# Minimum direct gaps for crystals that contain hafnium

The data cover 18 crystals that contain hafnium. Their minimum direct gaps were computed in Quantum ESPRESSO 7.5 at the LDA level. Before these calculations, all structures were relaxed with PBE. No calculation was needed for the mean atomic mass. The formula determines it.

| crystal | structure | minimum direct gap (eV) | mean atomic mass (u) |
|---|---|---|---|
| Hf2Si3C5 | R3m | 0.73 | 50.13 |
| BaSrHfPbO6 | Pmm2 | 1.47 | 70.66 |
| HfSnS4 | I-4 | 1.48 | 70.91 |
| Ba2Hf2H3N3 | P-4m2 | 1.77 | 67.67 |
| HfTiO4 | Pmmm | 1.82 | 48.39 |
| ZrHf2SnO8 | Pmm2 | 2.30 | 57.91 |
| HfSiO4 | P-4m2 | 2.33 | 45.10 |
| HfTiPb2O6 | Pmm2 | 2.36 | 73.68 |
| HfSnPb2O6 | R3m | 2.92 | 80.76 |
| HfGeO3 | Amm2 | 2.99 | 59.82 |
| BaSrZrHfO6 | Pmmm | 3.36 | 59.07 |
| HfSO | P2_13 | 3.44 | 75.52 |
| Ba2HfO4 | I4/mmm | 3.54 | 73.88 |
| ZrHfO4 | P2_1 | 3.68 | 55.62 |
| HfO2 | P2_1/c | 4.03 | 70.16 |
| ZrHfSiGeO8 | I-4 | 4.11 | 41.54 |
| ZrHfO4 | Pban | 4.27 | 55.62 |
| ZrHf3O8 | Pmm2 | 4.44 | 62.89 |

The largest minimum direct gap in the table belongs to ZrHf3O8, at 4.44 eV. The smallest belongs to Hf2Si3C5, at 0.73 eV. No clear link between the minimum direct gap and the mean atomic mass appears in these data.